What we had here were 12 crystals of space group R-3, and for each of them we calculated the mean nearest-neighbour distance, band gap and formation energy with PBEsol, using VASP.

```
crystal     mean nearest-neighbour distance (Å)  band gap (eV)  formation energy (eV/atom)
TaNbH2O6                                 1.5612           2.09                      -2.071
TiZnBr6                                  2.5117           1.04                      -1.117
Ca2LaRuO6                                2.0739           0.32                      -2.469
Mg3FeS8                                  2.2311           0.20                      -0.826
La3Ir2                                   2.9173           0.00                      -0.622
Li2NbBiS6                                2.4493           0.00                      -0.589
La2FeBiO6                                2.1239           0.00                      -2.322
Li8CrO6                                  1.9034           0.00                      -1.949
La3Pt2                                   2.9654           0.00                      -0.919
MnCoC2O6                                 1.4596           0.00                      -1.312
Zr3Hf3AlGe                               2.7777           0.00                      -0.284
Ag6Au                                    2.8632           0.00                      -0.026
```

Looking down the mean nearest-neighbour distance column, La3Pt2 came out on top with 2.9654 Å, while MnCoC2O6 was at the other end with 1.4596 Å. We saw mean nearest-neighbour distance follow formation energy in the main, so that a higher formation energy usually went with a larger mean nearest-neighbour distance. Li2NbBiS6 and La3Pt2 were among the cases that broke the trend. With -0.589 eV/atom, Li2NbBiS6 had a formation energy that was higher than the -0.919 eV/atom of La3Pt2, and still its mean nearest-neighbour distance of 2.4493 Å was smaller than the 2.9654 Å of La3Pt2.